**Tabulated formation energy, volume per atom and density for crystals that contain chromium**

Collected below are the formation energy, volume per atom and density of 15 crystals that contain chromium, obtained from PBEsol calculations carried out with Quantum ESPRESSO 7.5. Unlike the other columns, the mean atomic mass requires no calculation, since it is fixed by the formula.

```
crystal     structure  formation energy (eV/atom)  volume per atom (Å³)  mean atomic mass (u)  density (g/cm³)
CrTe        NiAs type                        0.06                 21.52                 89.80              6.9
Hf8Cr          I4/mmm                        0.18                 20.30                164.44             13.5
Ti8Cr          I4/mmm                        0.08                 15.92                 48.33              5.0
Cr4Sn2CN        P-3m1                       -0.14                 12.41                 58.93              7.9
CrIn6O12          R-3                       -1.55                 11.94                 49.10              6.8
SrCaCr2O5        Pmmm                       -2.36                 11.80                 34.63              4.9
Zr3Ta2CrC6       P3m1                       -0.67                 11.34                 63.30              9.3
TiTaCr2C2        P4mm                       -0.55                 10.96                 59.47              9.0
ZrCrN2         P4/mmm                       -1.18                 10.53                 42.81              6.7
Nb2CrCN2         Immm                       -0.78                 10.05                 46.31              7.6
ZnCr4CuO8       I-4m2                       -1.78                  9.99                 33.21              5.5
TiCrO3            R3c                       -2.52                  9.70                 29.57              5.1
CrFeN2          P-4m2                       -0.43                  9.49                 33.96              5.9
TaNbCr4C6        Pmmm                       -0.09                  9.32                 46.16              8.2
CrMo2N3           R32                       -0.63                  9.19                 47.65              8.6
```

Crystals with a higher density tend to have a higher mean atomic mass as well. The tendency is not without exceptions. Thus ZrCrN2 has a higher density than Ti8Cr (6.7 g/cm³ against 5.0 g/cm³), yet its mean atomic mass is lower: 42.81 u compared with 48.33 u. Ti8Cr is the less dense of the two, even though its atoms are heavier than those of ZrCrN2. The cause lies in the space they occupy: the volume per atom is 15.92 Å³ for Ti8Cr, against 10.53 Å³ for ZrCrN2. Since density is mean atomic mass over volume per atom, the extra room more than offsets the extra mass.